## Table of density, formation energy and maximum zone-centre phonon frequency without LO shift for crystals that contain copper

Calculated values of density, formation energy and maximum zone-centre phonon frequency without LO shift are tabulated for 16 crystals that contain copper. The method is PET-OMAD-S and the program UPET. The mean atomic mass needs no calculation beyond the formula itself.

```
crystal         structure  density (g/cm³)  formation energy (eV/atom)  max. phonon at Γ, no LO shift (cm⁻¹)  mean atomic mass (u)
CuIr            CsCl type            16.77                       0.311                                   245                127.88
CuW                P4/mmm            15.09                       0.320                                   233                123.69
Cu2AuSn              Ama2            11.74                      -0.027                                   195                110.69
TiCu2Pt           Heusler            11.64                      -0.370                                   245                 92.51
LiCu2AgTe2          P-3m1             7.34                      -0.160                                   379                 82.85
TlCuTe2             I-42d             7.06                      -0.072                                   185                130.78
ScCu2              I4/mmm             6.56                      -0.253                                   266                 57.35
CuBTe2              I-42d             6.42                       0.163                                   541                 82.39
HfZnCu2Se4            I-4             6.37                      -0.578                                   235                 85.86
CuAgHgSiSe4           I-4             6.33                      -0.254                                   395                 89.50
ZnCuAgSiSe4           I-4             5.45                      -0.346                                   392                 72.60
MgCu2Te3             P3m1             5.45                      -0.194                                   285                 89.03
CuSbS2                R3m             4.87                      -0.059                                   346                 62.36
Al2CuGeC             P3m1             4.63                       0.256                                   660                 40.43
LiCuS        half-Heusler             4.16                      -0.756                                   387                 34.18
Mg3Cu2P2S          P4/mmm             3.90                      -0.588                                   359                 36.75
```

Crystals with a higher mean atomic mass mostly have a lower maximum zone-centre phonon frequency without LO shift. Compare CuAgHgSiSe4 with ScCu2: the mean atomic mass is 89.50 u and 57.35 u respectively, so CuAgHgSiSe4 has the higher mean atomic mass, yet its maximum zone-centre phonon frequency without LO shift is higher (395 cm⁻¹ against 266 cm⁻¹). The highest maximum zone-centre phonon frequency without LO shift belongs to Al2CuGeC (660 cm⁻¹) and the lowest to TlCuTe2 (185 cm⁻¹).